# Point defects in crystals that contain silicon: change in volume per atom and density of states near the Fermi level

Calculations with PBE in the unnamed code provided the change in volume per atom and density of states near the Fermi level for the 15 point defects in crystals that contain silicon in the following table.

| crystal | crystal structure | defect | change in volume (%) | DOS within 0.4 eV of the Fermi level (states/eV per atom) |
|---|---|---|---|---|
| Ti3Ta3Si2C4 | P3m1 | Hf-doped, cell of 48 atoms | 0.481 | 0.36 |
| Ni6Pt2Si7Ge | Pm | 16.7% Al | 5.622 | 0.36 |
| WSiC2 | P3m1 | 8.33% Sc | 0.988 | 0.35 |
| Co2Ni2Si7Ge | Fmm2 | Cu-doped, cell of 24 atoms | 0.100 | 0.32 |
| Ni5Pt3Si8 | Pm | Mn-doped, cell of 32 atoms | -0.144 | 0.31 |
| Pt8Si5Ge3 | Pm | Sb-doped, cell of 32 atoms | 1.841 | 0.31 |
| CoPtSi2 | Pmc2_1 | Mn-doped, cell of 32 atoms | 0.260 | 0.30 |
| NiSi | Pnma | Cu-doped, cell of 32 atoms | 0.690 | 0.30 |
| Pt2Si3 | P6_3/mmc | Pd-doped, cell of 30 atoms | -0.079 | 0.29 |
| TaSiC2 | P3m1 | As-doped, cell of 48 atoms | 2.663 | 0.17 |
| Si5Ge3SnC3 | Cm | 8.33% P | -0.270 | 0.16 |
| Si4Ge2SnC3 | R3m | As-doped, cell of 40 atoms | -0.252 | 0.15 |
| Si2Ge5Sn | P3m1 | Tl-doped, cell of 32 atoms | 0.000 | 0.10 |
| Si3Ge5Sn2 | R3m | Al-doped, cell of 30 atoms | -1.780 | 0.10 |
| Si4GeC3 | P-43m | P-doped, cell of 64 atoms | -0.279 | 0.08 |

At 5.622 %, the change in volume per atom of Ni6Pt2Si7Ge with 16.7% Al is the largest in the table, while Al-doped Si3Ge5Sn2 has the smallest, -1.780 %. There is a tendency for the change in volume per atom to be larger where the density of states near the Fermi level is higher. For Cu-doped Co2Ni2Si7Ge and As-doped TaSiC2, the tendency is reversed. Although Cu-doped Co2Ni2Si7Ge has the higher density of states near the Fermi level (0.32 states/eV per atom against 0.17 states/eV per atom), its change in volume per atom of 0.100 % is smaller than that of As-doped TaSiC2, 2.663 %. A mean change in volume per atom of -0.576 % holds for the 4 crystals that contain tin, against 1.104 % for all others.